For 12 point defects in crystals that contain sulfur, the table gives the distance to the site's neighbours and change in volume per atom as calculated with PET-OMAD-S+D3(BJ) in UPET.

```json
[
  {"crystal": "Cd5Se2S3", "crystal structure": "I-4m2", "defect": "20% Ag", "mean distance to neighbours (Å)": 2.479, "change in volume (%)": -2.306},
  {"crystal": "CdHgS2", "crystal structure": "Pna2_1", "defect": "Zn-doped, cell of 32 atoms", "mean distance to neighbours (Å)": 2.321, "change in volume (%)": -1.739},
  {"crystal": "W4SeS7", "crystal structure": "Cm", "defect": "14.3% P", "mean distance to neighbours (Å)": 2.436, "change in volume (%)": -0.406},
  {"crystal": "MgCdTeS", "crystal structure": "Cm", "defect": "11.1% Al, −0.5% biaxial strain in the (11-20) plane", "mean distance to neighbours (Å)": 2.515, "change in volume (%)": -0.400},
  {"crystal": "LiSbS2", "crystal structure": "C2/c", "defect": "12.5% Sn, +0.5% biaxial strain in the (100) plane", "mean distance to neighbours (Å)": 2.711, "change in volume (%)": -0.165},
  {"crystal": "KAg2PS4", "crystal structure": "I-42m", "defect": "25% Mg", "mean distance to neighbours (Å)": 2.464, "change in volume (%)": -0.079},
  {"crystal": "WS2", "crystal structure": "P6_3/mmc", "defect": "P-doped, cell of 24 atoms", "mean distance to neighbours (Å)": 2.432, "change in volume (%)": -0.036},
  {"crystal": "La4Se3S3", "crystal structure": "Pmc2_1", "defect": "8.33% Cl", "mean distance to neighbours (Å)": 2.985, "change in volume (%)": -0.024},
  {"crystal": "MoS2", "crystal structure": "P6_3/mmc", "defect": "6.25% As", "mean distance to neighbours (Å)": 2.538, "change in volume (%)": 0.560},
  {"crystal": "MoSeS", "crystal structure": "P3m1", "defect": "I-doped, cell of 36 atoms", "mean distance to neighbours (Å)": 2.704, "change in volume (%)": 1.108},
  {"crystal": "Cd4Hg2SeS5", "crystal structure": "Cm", "defect": "Te-doped, cell of 36 atoms", "mean distance to neighbours (Å)": 2.737, "change in volume (%)": 1.744},
  {"crystal": "MgZn5Te3S3", "crystal structure": "P3m1", "defect": "I-doped, cell of 36 atoms", "mean distance to neighbours (Å)": 2.837, "change in volume (%)": 2.338}
]
```

Crystals with a larger distance to the site's neighbours mostly have a larger change in volume per atom as well. Cd5Se2S3 with 20% Ag and P-doped WS2 break the tendency. The distance to the site's neighbours is larger for Cd5Se2S3 with 20% Ag (2.479 Å, against 2.432 Å), while the change in volume per atom is smaller for Cd5Se2S3 with 20% Ag (-2.306 %, against -0.036 %).